Computed mean nearest-neighbour distance and surface energy for films that contain niobium

Each of the 9 films that contain niobium below appears with its mean nearest-neighbour distance and surface energy. The values come from calculations with PET-OMat-S in UPET.

\begin{tabular}{lrrrr}
\hline
crystal & crystal structure & film & mean nearest-neighbour distance (Å) & surface energy (J/m²) \\
\hline
Ta5Nb(100) & P2/m & 11.3 Å & 2.750 & 2.51 \\
TiNbRu2(110) & P4/mmm & 4.4 Å & 2.590 & 2.18 \\
Nb2AsP(010) & Imm2 & 6.9 Å & 2.520 & 2.31 \\
NbC(001) & rock salt & 6.7 Å & 2.190 & 1.16 \\
NbN(11-20) & WC type & 10.4 Å & 2.174 & 2.73 \\
TaNbN2(11-20) & P-6m2 & 10.3 Å & 2.145 & 2.21 \\
TiNbN2(10-10) & P-3m1 & 7.6 Å & 2.105 & 1.53 \\
LiNbO3(0001) & R-3 & 9.4 Å & 1.939 & 0.23 \\
NbMnO4(100) & I-4m2 & 7.9 Å & 1.888 & 0.36 \\
\hline
\end{tabular}

The mean nearest-neighbour distance ranges from 1.888 Å for NbMnO4(100) to 2.750 Å for Ta5Nb(100). The mean nearest-neighbour distance and the surface energy mostly rise together in this table. Compare TiNbRu2(110) with NbN(11-20): the mean nearest-neighbour distance of TiNbRu2(110), 2.590 Å, exceeds that of NbN(11-20), 2.174 Å, yet the surface energy of TiNbRu2(110), 2.18 J/m², is lower than the 2.73 J/m² of NbN(11-20). A further exception involves NbC(001) and TaNbN2(11-20). The mean nearest-neighbour distance of NbC(001) is larger than that of TaNbN2(11-20) (2.190 Å versus 2.145 Å), but the surface energy of NbC(001), at 1.16 J/m², is lower than the 2.21 J/m² of TaNbN2(11-20). NbC(001) and NbN(11-20) have nearly the same mean nearest-neighbour distance, 2.190 Å and 2.174 Å, but their surface energy differs clearly: 1.16 J/m² against 2.73 J/m².